This table collects calculated mean nearest-neighbour distance, formation energy and density for 8 crystals of space group Imm2. The calculations were carried out in SIESTA with AM05. The column for mean atomic mass follows from the formula alone and did not need any calculation.

```
crystal,mean nearest-neighbour distance (Å),formation energy (eV/atom),mean atomic mass (u),density (g/cm³)
GeSb2Te3Se,2.799,-0.037,111,6.0
Cs3Rb2Ca2As3,3.425,-0.652,87,3.8
Ga2InAs3,2.495,-0.294,80,5.3
SiSn,2.575,0.149,73,4.5
Al2W2S5O3,2.079,-1.201,52,5.8
SiGe,2.406,0.023,50,3.9
Ga2InN3,1.987,-0.449,49,6.4
Mg2Zn2SiSnO8,1.889,-2.146,32,5.0
```

The mean nearest-neighbour distance ranges from 1.889 Å for Mg2Zn2SiSnO8 up to 3.425 Å for Cs3Rb2Ca2As3. In most cases a larger mean nearest-neighbour distance goes with a higher mean atomic mass. One exception concerns Cs3Rb2Ca2As3 and GeSb2Te3Se. The mean nearest-neighbour distance is larger for Cs3Rb2Ca2As3 (3.425 Å) than for GeSb2Te3Se (2.799 Å), while the mean atomic mass of Cs3Rb2Ca2As3, at 87 u, is lower than that of GeSb2Te3Se, at 111 u.